## Table of band gaps for crystals with the wurtzite structure

For 13 crystals with the wurtzite structure, the table gives the band gaps as calculated with LDA in FLEUR MaX-R8.1. Prior to these calculations, the structures were relaxed with PBEsol. Mean atomic masses are taken from the formulas, not from the calculations.

| crystal | band gap (eV) | mean atomic mass (u) |
|---|---|---|
| BeO | 7.56 | 12.5 |
| AlN | 4.14 | 20.5 |
| ZnO | 0.75 | 40.7 |
| BAs | 1.07 | 42.9 |
| ZnS | 2.03 | 48.7 |
| GaP | 1.22 | 50.3 |
| CdO | 0.00 | 64.2 |
| ZnSe | 1.13 | 72.2 |
| InP | 0.49 | 72.9 |
| AlSb | 0.93 | 74.4 |
| SnS | 0.64 | 75.4 |
| CdSe | 0.37 | 95.7 |
| HgTe | 0.00 | 164.1 |

Where the mean atomic mass is higher, the band gap is mostly smaller. Against this tendency, SnS has a higher mean atomic mass than CdO (75.4 u and 64.2 u) and still a larger band gap (0.64 eV and 0.00 eV). The same holds for GaP and ZnO: although the mean atomic mass of GaP (50.3 u) is higher than that of ZnO (40.7 u), the band gap of GaP (1.22 eV) is larger than that of ZnO (0.75 eV). In the series ZnO 0.75 eV, ZnS 2.03 eV, ZnSe 1.13 eV, one element moves down its group, but the band gap does not change in one direction throughout.